**Calculated distance to the site's neighbours and change in volume per atom of point defects in crystals that contain sulfur**

For 7 point defects in crystals that contain sulfur, the table lists distance to the site's neighbours and change in volume per atom as calculated at the PBE+D3(BJ) level in the unnamed plane-wave code.

| crystal | crystal structure | defect | mean distance to neighbours (Å) | change in volume (%) |
|---|---|---|---|---|
| TaMoTeS3 | P3m1 | Bi-doped, cell of 24 atoms | 2.6939 | 4.7 |
| Ga4Se3S | P3m1 | 6.25% Pb | 2.7565 | 2.4 |
| ZrHfTe2S2 | P3m1 | 25% I | 2.9424 | 0.2 |
| NbSbS4 | P-6m2 | 8.33% W | 2.4431 | -0.1 |
| Sn2TeSeS2 | P3m1 | P-doped, cell of 36 atoms | 2.5952 | -0.5 |
| Hf4SeS7 | P3m1 | As-doped, cell of 36 atoms | 2.6423 | -0.8 |
| ScVSe2S2 | P3m1 | N-doped, cell of 24 atoms | 1.9589 | -1.2 |

ZrHfTe2S2 with 25% I has the largest distance to the site's neighbours in the table, at 2.9424 Å, and N-doped ScVSe2S2 the smallest, at 1.9589 Å. Crystals with a larger change in volume per atom mostly have a larger distance to the site's neighbours as well. The tendency does not hold for Bi-doped TaMoTeS3 and ZrHfTe2S2 with 25% I. Although Bi-doped TaMoTeS3 has the larger change in volume per atom, 4.7 % compared with 0.2 %, its distance to the site's neighbours of 2.6939 Å is smaller than the 2.9424 Å of ZrHfTe2S2 with 25% I. NbSbS4 with 8.33% W and As-doped Hf4SeS7 likewise go against the tendency. Although NbSbS4 with 8.33% W has the larger change in volume per atom of the two, at -0.1 % versus -0.8 % for As-doped Hf4SeS7, its distance to the site's neighbours of 2.4431 Å is smaller than that of As-doped Hf4SeS7, which is 2.6423 Å. The 3 crystals that contain tellurium have a mean distance to the site's neighbours of 2.7438 Å, against 2.4502 Å for the others.